**Computed band gap and transverse speed of sound of crystals that contain potassium**

The table lists the band gap and transverse speed of sound of 8 crystals that contain potassium, calculated with PBEsol in SIESTA. We obtain the mean atomic mass from the formula, not from the calculations.

```
crystal	band gap (eV)	transverse speed of sound (km/s)	mean atomic mass (u)
KPb2 (cubic Laves)	0.0	1.0	151
KNaTe (P4/nmm)	2.0	1.8	63
RbKWCl6 (F-43m)	0.0	1.5	58
KNbS3 (Amm2)	0.0	2.4	46
K2PdF6 (Fm-3m)	2.1	1.7	33
KNa (CsCl type)	0.0	1.6	31
K2CaH4 (I4/mmm)	3.2	3.1	17
KNaH2 (P4/mmm)	2.3	3.1	16
```

A larger band gap tends to go with a higher transverse speed of sound. K2PdF6 breaks the pattern relative to KNbS3. Its band gap is larger (2.1 eV against 0.0 eV), and still its transverse speed of sound is lower (1.7 km/s against 2.4 km/s).